We calculated the band gaps of 9 crystals of space group P2/m that contain silicon with WC, using FLEUR. The results are shown in the table below. These calculations did not relax the structures themselves. The structures had already been relaxed with PBE. The mean atomic mass is not a result of the calculations. It follows directly from the chemical formula.

```
crystal,band gap (eV),mean atomic mass (u)
Si2GeSnO8,2.072,31.29
Nb3MoSi8,0.000,49.95
Si3GeO8,3.473,23.74
W3MoSi8,0.000,72.68
Si3SnO8,2.696,27.58
CoNi2RuSi8,0.000,41.84
ZnFe6Si,0.000,53.57
HfSi2GeO8,1.851,36.27
ZrSi3O8,1.268,25.29
```

- As a rule, crystals with a larger band gap have a lower mean atomic mass, though the rule does not hold in every case.
- We can see an exception when we compare Si2GeSnO8 with ZrSi3O8. Si2GeSnO8 has the larger band gap (2.072 eV against 1.268 eV), and yet its mean atomic mass of 31.29 u is higher than the 25.29 u of ZrSi3O8.
- It helps to compare groups. Among the 5 crystals that contain oxygen, the band gap averages 2.272 eV, whereas the remaining crystals average 0.000 eV.

Measured band gaps are usually larger than those calculated with WC.